Calculated values of the band gap, ionisation energy and electron affinity follow for 15 films with (11-20) faces. The method is r2SCAN, and the program is GPAW.

| crystal | crystal structure | film | band gap (eV) | ionisation energy (eV) | electron affinity (eV) |
|---|---|---|---|---|---|
| Ga2BAs3(11-20) | P3m1 | 5.8 Å | 0.3 | 5.2 | 4.96 |
| K2PtC2(11-20) | P-3m1 | 7.6 Å | 0.5 | 2.7 | 2.18 |
| Zr2HfS6(11-20) | P-3m1 | 9.4 Å | 0.5 | 5.4 | 4.88 |
| InN(11-20) | wurtzite | 7.1 Å | 0.7 | 5.5 | 4.76 |
| AlGa2As3(11-20) | P3m1 | 8.0 Å | 1.4 | 5.4 | 4.00 |
| CdHgS2(11-20) | R3m | 6.2 Å | 1.6 | 5.9 | 4.30 |
| Cd2PCl(11-20) | R3m | 6.5 Å | 1.7 | 5.6 | 3.86 |
| Ge(11-20) | P6_3/mmc | 8.0 Å, H-capped | 1.7 | 4.8 | 3.08 |
| Cd2TeS(11-20) | R3m | 8.7 Å | 1.8 | 5.8 | 4.00 |
| CdTe(11-20) | wurtzite | 13.8 Å | 1.8 | 5.6 | 3.78 |
| BaS(11-20) | NiAs type | 10.9 Å | 2.1 | 4.1 | 2.00 |
| Zn2BeSe2S(11-20) | P3m1 | 5.7 Å | 2.6 | 6.2 | 3.62 |
| NaLuS2(11-20) | R-3m | 7.7 Å | 3.0 | 5.3 | 2.33 |
| KBrO3(11-20) | R3m | 11.9 Å | 4.4 | 6.8 | 2.34 |
| YAlO3(11-20) | R-3c | 5.3 Å | 4.6 | 6.6 | 1.94 |

The band gap tends to fall as the electron affinity rises. An exception: Cd2TeS(11-20), with a larger electron affinity than K2PtC2(11-20) (4.00 eV against 2.18 eV), has a band gap of 1.8 eV, which is larger than the 0.5 eV of K2PtC2(11-20). The largest electron affinity belongs to Ga2BAs3(11-20) (4.96 eV), the smallest electron affinity to YAlO3(11-20) (1.94 eV).